Calculations with r2SCAN in VASP 6.6.1 were carried out for 11 crystals of space group Fm-3m that contain bromine, and the resulting minimum direct gap and mean nearest-neighbour distance are collected in the table.

```
crystal     minimum direct gap (eV)  mean nearest-neighbour distance (Å)
RbK2BiBr6                     3.858                                3.164
Cs2AgBiBr6                    2.689                                3.057
Rb2AgBiBr6                    2.693                                3.037
Cs2RbAsBr6                    3.178                                3.003
YAg3Br6                       1.179                                2.966
Rb2TeBr6                      2.413                                2.964
K2TeBr6                       2.384                                2.951
Rb2SeBr6                      2.285                                2.846
Tl2SeBr6                      2.161                                2.824
Cs2PdBr6                      0.902                                2.789
Ag2SeBr6                      1.520                                2.769
```

A larger minimum direct gap mostly goes together with a larger mean nearest-neighbour distance in this table. A counterexample is given by Rb2SeBr6 and YAg3Br6. Although Rb2SeBr6 has the larger minimum direct gap (2.285 eV against 1.179 eV), a smaller mean nearest-neighbour distance is obtained for it (2.846 Å against 2.966 Å). The smallest mean nearest-neighbour distance is obtained for Ag2SeBr6 (2.769 Å) and the largest mean nearest-neighbour distance for RbK2BiBr6 (3.164 Å).